The table below gives the band gaps of 9 crystals that contain rubidium, calculated with LAK in VASP 6.6.1. The structures used had previously been relaxed with PBE. Mean atomic masses are taken from the formulae and do not come from the calculations.

| crystal | band gap (eV) | mean atomic mass (u) |
|---|---|---|
| RbAsF6 (R-3) | 5.9 | 34.3 |
| Rb2Sr2I3Cl3 (Pmmm) | 4.0 | 83.3 |
| RbLiTa2O6 (R32) | 2.9 | 55.0 |
| RbNaTa2O6 (P4/mmm) | 2.8 | 56.6 |
| CsRbSn2I6 (P4/mmm) | 0.7 | 121.7 |
| RbCd4As3 (P4/mmm) | 0.6 | 95.0 |
| Rb2Sn2I3Cl3 (Pmmm) | 0.3 | 89.5 |
| RbCd3HgAs3 (Pmm2) | 0.2 | 106.0 |
| RbLaBi (I4/mmm) | 0.0 | 144.5 |

The band gap ranges from 0.0 eV for RbLaBi to 5.9 eV for RbAsF6. Where the mean atomic mass is higher, the band gap is generally smaller. The tendency does not hold for CsRbSn2I6 and Rb2Sn2I3Cl3. Here the crystal with the higher mean atomic mass, CsRbSn2I6 (121.7 u against 89.5 u), has the larger band gap (0.7 eV against 0.3 eV).